Calculated mean nearest-neighbour distance and formation energy of crystals of space group R3

Below are the mean nearest-neighbour distance and formation energy of 10 crystals of space group R3. They were calculated with SevenNet-l3i5. The program was SevenNet 0.13.0. Mean atomic mass comes directly from the formula. The calculations do not produce it.

| crystal | mean nearest-neighbour distance (Å) | formation energy (eV/atom) | mean atomic mass (u) |
|---|---|---|---|
| Co3NiSi4 | 2.3226 | -0.5980 | 43.5 |
| AlIn5N6 | 2.0596 | -0.1744 | 57.1 |
| HfTiCd2O6 | 2.0381 | -2.3697 | 54.7 |
| Lu2ScAlO6 | 2.0181 | -3.4026 | 51.8 |
| ScGa2InO6 | 1.9992 | -2.1552 | 39.5 |
| Na3LiNb4O12 | 1.9944 | -2.4243 | 32.0 |
| TiZn2GeO6 | 1.9203 | -1.9231 | 34.7 |
| ScAl2GaO6 | 1.9154 | -2.8056 | 26.5 |
| ZnCuSi2O6 | 1.8256 | -1.9046 | 28.1 |
| Al5BN6 | 1.7714 | -1.2762 | 19.1 |

Where the mean atomic mass is higher, the mean nearest-neighbour distance is usually larger too. HfTiCd2O6 and Co3NiSi4 form an exception. HfTiCd2O6 has the higher mean atomic mass of the two, with 54.7 u against 43.5 u. Its mean nearest-neighbour distance, however, is smaller, with 2.0381 Å against 2.3226 Å. Whether each of these crystals can be made is not shown by these calculations. Some have so far existed only on paper.